Exercise: comparing minimum direct gap and mean nearest-neighbour distance across crystals of two elements

Using rev-vdW-DF2 as implemented in Quantum ESPRESSO 7.5, the minimum direct gap and mean nearest-neighbour distance were calculated for 11 crystals of two elements. The results are shown below. The mean atomic mass in the table is simply derived from the formula of each crystal.

| crystal | structure | minimum direct gap (eV) | mean nearest-neighbour distance (Å) | mean atomic mass (u) |
|---|---|---|---|---|
| InSe | P6_3/mmc | 0.2 | 2.67 | 96.9 |
| Bi2S3 | R-3m | 0.6 | 2.79 | 102.8 |
| GeH2 | P4_32_12 | 1.5 | 1.67 | 24.9 |
| GaN | Fmm2 | 1.6 | 1.86 | 41.9 |
| Se2C | Cmce | 2.0 | 1.70 | 56.7 |
| SbI3 | R-3 | 2.0 | 3.03 | 125.6 |
| PbF4 | I4/mmm | 2.1 | 2.06 | 56.6 |
| BeSe | NiAs type | 2.5 | 2.46 | 44.0 |
| Li2S | rutile | 2.7 | 2.35 | 15.3 |
| HfBr4 | P-43m | 4.0 | 2.46 | 99.6 |
| GeH4 | P2_12_12_1 | 5.6 | 1.53 | 15.3 |

On the whole, a larger mean nearest-neighbour distance goes with a higher mean atomic mass in this table. A case that runs against it is Li2S, whose mean nearest-neighbour distance of 2.35 Å exceeds the 1.70 Å of Se2C, while its mean atomic mass of 15.3 u is lower than the value for Se2C, 56.7 u. The largest mean nearest-neighbour distance in the table is that of SbI3, at 3.03 Å. At the other end stands GeH4, with 1.53 Å.